Here you find 11 crystals that contain hafnium, each with its density, formation energy and mean nearest-neighbour distance. These numbers come from PBEsol calculations run in VASP.

\begin{tabular}{lrrr}
\hline
crystal & density (g/cm³) & formation energy (eV/atom) & mean nearest-neighbour distance (Å) \\
\hline
ZrHf2SiO8 (P-42m) & 8.110 & -3.43 & 1.8957 \\
Sr3HfMn2O9 (P4/mmm) & 6.466 & -2.71 & 2.0674 \\
ZrHfSnPbO6 (F-43m) & 8.218 & -2.52 & 2.2242 \\
ZrHfN2O (Cm) & 8.824 & -2.30 & 2.1056 \\
Hf2Cd3SnO9 (P3m1) & 7.784 & -2.01 & 2.0690 \\
Hf3Ti4N7 (C2/m) & 9.527 & -1.94 & 2.1376 \\
Hf8N5 (P-4m2) & 13.744 & -1.56 & 2.1919 \\
Hf6CN3 (Pm) & 13.577 & -1.46 & 2.2452 \\
HfNbVN3 (Imm2) & 9.828 & -1.45 & 2.1163 \\
HfNb7N8 (Pmmm) & 9.217 & -1.31 & 2.1831 \\
Hf3Pt (Pm-3n) & 16.039 & -0.56 & 2.7428 \\
\hline
\end{tabular}

The density is highest for Hf3Pt (16.039 g/cm³) and lowest for Sr3HfMn2O9 (6.466 g/cm³). Crystals with a higher density mostly have a higher formation energy as well. This does not hold for Hf8N5 and HfNb7N8. The density of Hf8N5 is higher (13.744 g/cm³ against 9.217 g/cm³), but its formation energy of −1.56 eV/atom is lower than the −1.31 eV/atom of HfNb7N8. If you take only the 5 crystals that contain oxygen, the mean density is 7.880 g/cm³, compared with 11.989 g/cm³ for the rest.